# Results for crystals of three elements: density and volume per atom

The table below lists the density and volume per atom of 13 crystals of three elements, as calculated with PET-OMat-S in UPET.

| crystal | structure | density (g/cm³) | volume per atom (Å³) |
|---|---|---|---|
| Al3Cu2Ag | P2/m | 5.973 | 14.636 |
| NbMo3N4 | P-6m2 | 8.799 | 10.303 |
| IrRu3O8 | P2/m | 8.061 | 10.702 |
| LaLuO3 | cubic perovskite | 7.985 | 15.051 |
| ScGaN2 | Pmn2_1 | 4.531 | 13.073 |
| PrAl2Au2 | P4/nmm | 9.445 | 20.704 |
| K3LiO2 | Pn-3m | 2.159 | 20.031 |
| Ta2NiO6 | P4_2/mnm | 8.173 | 11.662 |
| TaNb2W3 | Amm2 | 14.837 | 17.129 |
| LaGe2Sn2 | P-3m1 | 6.303 | 27.481 |
| La2PtO4 | I4/mmm | 8.354 | 15.246 |
| Mg4TeO7 | F-43m | 3.426 | 13.605 |
| MgPtSb | half-Heusler | 8.818 | 21.413 |

Of the crystals in the table, LaGe2Sn2 has the largest volume per atom, at 27.481 Å³, and NbMo3N4 has the smallest, at 10.303 Å³. From these data, no systematic connection between density and volume per atom can be identified.

For reference, density is given by the mean atomic mass over the volume per atom. Expressing mass in u and volume in Å³ and multiplying by 1.6605 yields the density in g/cm³. Despite closely similar values of density (8.799 g/cm³ for NbMo3N4, 8.818 g/cm³ for MgPtSb), the volume per atom is 10.303 Å³ for NbMo3N4 and 21.413 Å³ for MgPtSb.